## Density, band gap, shear modulus and mean nearest-neighbour distance across crystals of space group P6_3mc that contain nitrogen

This covers 9 crystals of space group P6_3mc that contain nitrogen. For each one the table gives density, band gap, shear modulus and mean nearest-neighbour distance, calculated with PBEsol in VASP.

```
crystal  density (g/cm³)  band gap (eV)  shear modulus (GPa)  mean nearest-neighbour distance (Å)
MoN                  9.3            0.0                  235                                2.134
Ga4SbN3              6.2            0.0                   48                                2.062
AlIn2N3              6.0            0.4                   65                                2.017
LiRuN                5.5            0.3                   35                                2.055
NaSnN                5.0            1.1                   34                                2.295
Y2AlN3               4.5            1.7                   37                                2.064
CuTeCN               4.0            1.4                   14                                1.567
CuSeCN               3.6            1.8                   15                                1.509
LiCSN                1.3            4.2                    5                                1.478
```

LiCSN has the lowest shear modulus here, 5 GPa. At the other end is MoN, with 235 GPa. There is a rough trend. A higher shear modulus mostly comes with a higher density. Ga4SbN3 and AlIn2N3 are a counterexample. With 65 GPa against 48 GPa, AlIn2N3 has the higher shear modulus. But its density is lower: 6.0 g/cm³, against 6.2 g/cm³ for Ga4SbN3. I split the table. The 3 crystals that contain carbon average 11 GPa in shear modulus. The remaining ones average 76 GPa.